### Ionisation energy and band gap of films that contain oxygen

The table below lists the ionisation energy and band gap of 9 films that contain oxygen, all calculated with revTPSS in VASP. For the structures themselves we relied on a previous relaxation with r2SCAN.

| crystal | crystal structure | film | ionisation energy (eV) | band gap (eV) |
|---|---|---|---|---|
| SiGeO4(001) | P-42_1m | 11.2 Å | 6.340 | 1.273 |
| NaIO4(001) | I4_1/a | 11.7 Å | 8.305 | 2.504 |
| ScTaO4(010) | P-1 | 15.3 Å | 3.492 | 2.510 |
| GeO2(001) | rutile | 5.8 Å | 8.186 | 2.643 |
| NaNO2(110) | Imm2 | 12.1 Å | 5.753 | 2.728 |
| ZrO2(100) | P4_2/nmc | 9.0 Å | 5.076 | 3.163 |
| MgSiO3(0001) | R-3 | 4.6 Å | 4.300 | 3.329 |
| ZrHfO4(010) | Pc | 10.5 Å | 7.110 | 4.229 |
| CsClO4(001) | F-43m | 12.1 Å | 7.049 | 5.972 |

In this set, the ionisation energy does not follow the band gap in any recognisable way. Compare NaIO4(001) with ScTaO4(010). The band gap is almost equal (2.504 eV against 2.510 eV), while the ionisation energy is 8.305 eV for the one and 3.492 eV for the other. The ionisation energy spans from 3.492 eV for ScTaO4(010) up to 8.305 eV for NaIO4(001).